Summary of surface energy and electron affinity in films that contain oxygen

The table lists surface energy and electron affinity for 10 films that contain oxygen, calculated with PBE in GPAW.

```
crystal           crystal structure    film  surface energy (J/m²)  electron affinity (eV)
Na4ZrCO6(100)                    C2  14.0 Å                  0.456                    1.53
SrHfO3(100)                  I4/mcm   5.8 Å                  1.042                    1.78
HfO2(100)                  P4_2/nmc  16.2 Å                  1.154                    1.88
Sr2ZnWO6(010)                P2_1/c   5.7 Å                  0.742                    2.19
KBrO3(11-20)                    R3m   9.1 Å                  0.117                    2.30
MgZnO2(11-20)                  P3m1   9.9 Å                  1.104                    3.72
Mg2ZnCdO4(11-20)               P3m1   5.0 Å                  0.986                    3.86
RhO2(001)                    rutile   6.2 Å                  1.660                    5.37
VCrO4(110)                   I4_1md   6.8 Å                  0.579                    5.92
AgIO4(110)                    I-42m  11.1 Å                  0.069                    6.24
```

No clear link between the electron affinity and the surface energy appears here. AgIO4(110) shows the largest electron affinity here (6.24 eV), while Na4ZrCO6(100) shows the smallest (1.53 eV).